### Crystals that contain rhodium: computed density of states near the Fermi level and maximum atomic spin moment

Using GPAW at the WC level, we obtain the density of states near the Fermi level and maximum atomic spin moment of 6 crystals that contain rhodium, listed in the table. A relaxation with PBEsol precedes these calculations and fixes the structures.

| crystal | structure | DOS within 0.2 eV of the Fermi level (states/eV per atom) | max. spin moment of an atom (μB) |
|---|---|---|---|
| CoRh | C2/m | 1.64 | 1.45 |
| CoRh | CsCl type | 1.63 | 1.99 |
| CoRh | R-3m | 1.57 | 1.69 |
| Co3Rh3Ru2 | P3m1 | 1.25 | 1.80 |
| Co4PdPt2Rh | P2/m | 1.11 | 1.90 |
| Fe3Rh | Fm-3m | 0.72 | 2.75 |

The table shows a tendency for the maximum atomic spin moment to decrease as the density of states near the Fermi level increases. CoRh (CsCl type) departs from this tendency. Its density of states near the Fermi level is higher than that of Co3Rh3Ru2 (1.63 states/eV per atom against 1.25 states/eV per atom), but its maximum atomic spin moment is larger (1.99 μB against 1.80 μB).

Close values of the density of states near the Fermi level (1.64 states/eV per atom for CoRh (C2/m), 1.63 states/eV per atom for CoRh (CsCl type)) do not bring close values of the maximum atomic spin moment, which are 1.45 μB and 1.99 μB. Fe3Rh gives the largest maximum atomic spin moment, 2.75 μB. At the other end, CoRh (C2/m) gives 1.45 μB.